**Crystals of space group Pm-3m compared by elastic constant C44, density and bulk modulus**

Calculations with MACE-MPA-0 in MACE supplied the elastic constant C44, density and bulk modulus shown for the 12 crystals of space group Pm-3m in this table.

<table>
<tr><th>crystal</th><th>C44 (GPa)</th><th>density (g/cm³)</th><th>bulk modulus (GPa)</th></tr>
<tr><td>Sr3GaO</td><td>32.65</td><td>4.279</td><td>36.7</td></tr>
<tr><td>Sc3TlB</td><td>35.47</td><td>5.720</td><td>61.1</td></tr>
<tr><td>Sc3PbB</td><td>53.86</td><td>5.692</td><td>64.3</td></tr>
<tr><td>Sc3SnB</td><td>57.45</td><td>4.399</td><td>71.0</td></tr>
<tr><td>Sc4O</td><td>71.17</td><td>3.416</td><td>74.5</td></tr>
<tr><td>Zn8Ag7Au</td><td>47.22</td><td>9.519</td><td>90.4</td></tr>
<tr><td>Mn3InC</td><td>82.95</td><td>7.638</td><td>141.0</td></tr>
<tr><td>Mn3GaC</td><td>88.90</td><td>7.090</td><td>160.4</td></tr>
<tr><td>Mn3AlC</td><td>96.06</td><td>5.993</td><td>164.6</td></tr>
<tr><td>V3InN4</td><td>60.58</td><td>6.562</td><td>221.3</td></tr>
<tr><td>HfCr3N4</td><td>61.29</td><td>8.328</td><td>222.7</td></tr>
<tr><td>Hf3NbC4</td><td>187.84</td><td>11.441</td><td>295.6</td></tr>
</table>

Crystals with a higher bulk modulus tend to have a higher elastic constant C44 as well, though the trend is not strict. Among the crystals that break the pattern are V3InN4 and Mn3InC, where a higher bulk modulus for V3InN4 (221.3 GPa against 141.0 GPa) goes with a lower elastic constant C44 (60.58 GPa against 82.95 GPa). The elastic constant C44 ranges from 32.65 GPa for Sr3GaO to 187.84 GPa for Hf3NbC4.